The table lists the calculated maximum shift of a host atom and defect formation energy of 14 point defects in crystals that contain ruthenium, obtained with PET-OMAD-S in UPET 0.3.1.

```json
[
  {"crystal": "RuW", "crystal structure": "WC type", "defect": "Ru-on-W antisite, cell of 36 atoms", "max. shift of a host atom (Å)": 0.029, "defect formation energy (eV)": -0.36},
  {"crystal": "RuWN2", "crystal structure": "P3m1", "defect": "W vacancy (site 1 of 2), cell of 31 atoms", "max. shift of a host atom (Å)": 0.288, "defect formation energy (eV)": -0.34},
  {"crystal": "PtRu3", "crystal structure": "Cu3Au type", "defect": "Pt-on-Ru antisite, cell of 32 atoms", "max. shift of a host atom (Å)": 0.026, "defect formation energy (eV)": -0.03},
  {"crystal": "Nb2PtRu", "crystal structure": "P4/mmm", "defect": "Ru-on-Nb antisite, cell of 32 atoms", "max. shift of a host atom (Å)": 0.194, "defect formation energy (eV)": 0.14},
  {"crystal": "AlRu", "crystal structure": "CsCl type", "defect": "H interstitial, cell of 33 atoms", "max. shift of a host atom (Å)": 0.106, "defect formation energy (eV)": 0.18},
  {"crystal": "NbIrRu2", "crystal structure": "P4/mmm", "defect": "Ru-on-Ir antisite, cell of 32 atoms", "max. shift of a host atom (Å)": 0.015, "defect formation energy (eV)": 0.80},
  {"crystal": "TaRuN", "crystal structure": "P4/nmm", "defect": "Ru vacancy, cell of 23 atoms", "max. shift of a host atom (Å)": 0.038, "defect formation energy (eV)": 1.23},
  {"crystal": "NbAl2Ru3", "crystal structure": "Cmmm", "defect": "Nb-on-Ru antisite (14-fold site), cell of 24 atoms", "max. shift of a host atom (Å)": 0.204, "defect formation energy (eV)": 1.74},
  {"crystal": "TiNbRu2", "crystal structure": "Heusler", "defect": "Ti vacancy, cell of 31 atoms", "max. shift of a host atom (Å)": 0.064, "defect formation energy (eV)": 1.81},
  {"crystal": "RuBiO3", "crystal structure": "R3c", "defect": "Ru-on-Bi antisite, cell of 30 atoms", "max. shift of a host atom (Å)": 0.378, "defect formation energy (eV)": 2.17},
  {"crystal": "TaRu3", "crystal structure": "Cu3Au type", "defect": "Ru vacancy, cell of 31 atoms", "max. shift of a host atom (Å)": 0.019, "defect formation energy (eV)": 2.37},
  {"crystal": "LaRu4P12", "crystal structure": "Im-3", "defect": "Ru-on-P antisite, cell of 34 atoms", "max. shift of a host atom (Å)": 0.129, "defect formation energy (eV)": 2.83},
  {"crystal": "Al4RhRu3", "crystal structure": "Im-3m", "defect": "Al vacancy, cell of 31 atoms", "max. shift of a host atom (Å)": 0.025, "defect formation energy (eV)": 4.51},
  {"crystal": "NbRu6Mo", "crystal structure": "P4/mmm", "defect": "Nb vacancy, +2% biaxial strain in the (001) plane, cell of 31 atoms", "max. shift of a host atom (Å)": 0.059, "defect formation energy (eV)": 4.84}
]
```

In this set, the defect formation energy does not follow the maximum shift of a host atom in any clear way. The maximum shift of a host atom is largest for the Ru-on-Bi antisite in RuBiO3 (0.378 Å) and smallest for the Ru-on-Ir antisite in NbIrRu2 (0.015 Å). Energies are reported for neutral defects, taking the pure elements as the source and sink of atoms.